Runs in SIESTA 5.4.2 with PBEsol gave the electron affinity, ionisation energy and band gap of the 10 films that contain hafnium listed in the table. Structures used here came from an earlier relaxation with PBE.

```
crystal         crystal structure    film  electron affinity (eV)  ionisation energy (eV)  band gap (eV)
SrHfO3(100)                I4/mcm   8.7 Å                     2.0                    5.69            3.7
HfO2(001)                    Pbca  15.3 Å                     3.5                    7.13            3.6
KLaHf2O6(100)                Imm2   5.9 Å                     1.6                    5.16            3.6
HfGeO4(001)                I4_1/a  10.6 Å                     3.9                    7.40            3.5
ZrHfO4(010)                    Pc  15.2 Å                     3.5                    6.88            3.4
Y2HfO5(001)                  Cmcm   5.4 Å                     1.0                    3.88            2.9
Sr2HfSnO6(100)               I4/m   5.8 Å                     2.2                    5.09            2.9
HfSnO4(010)                  Cmmm  13.8 Å                     5.7                    7.24            1.5
HfSiO4(010)                  Cmmm  13.1 Å                     5.7                    7.19            1.5
HfTiS4(010)                    Pc  17.9 Å                     5.3                    5.78            0.4
```

Crystals with a higher ionisation energy mostly had a larger electron affinity as well. HfO2(001) and HfTiS4(010) were one exception. Although HfO2(001) had the higher ionisation energy (7.13 eV, against 5.78 eV for HfTiS4(010)), its electron affinity of 3.5 eV was smaller than the 5.3 eV of HfTiS4(010).

Another exception was found for HfGeO4(001) and HfSiO4(010). HfGeO4(001) showed a higher ionisation energy than HfSiO4(010), 7.40 eV against 7.19 eV, while its electron affinity was smaller, 3.9 eV against 5.7 eV. Although the ionisation energy was almost equal for SrHfO3(100) and HfTiS4(010) (5.69 eV, 5.78 eV), the electron affinity was 2.0 eV for SrHfO3(100) and 5.3 eV for HfTiS4(010).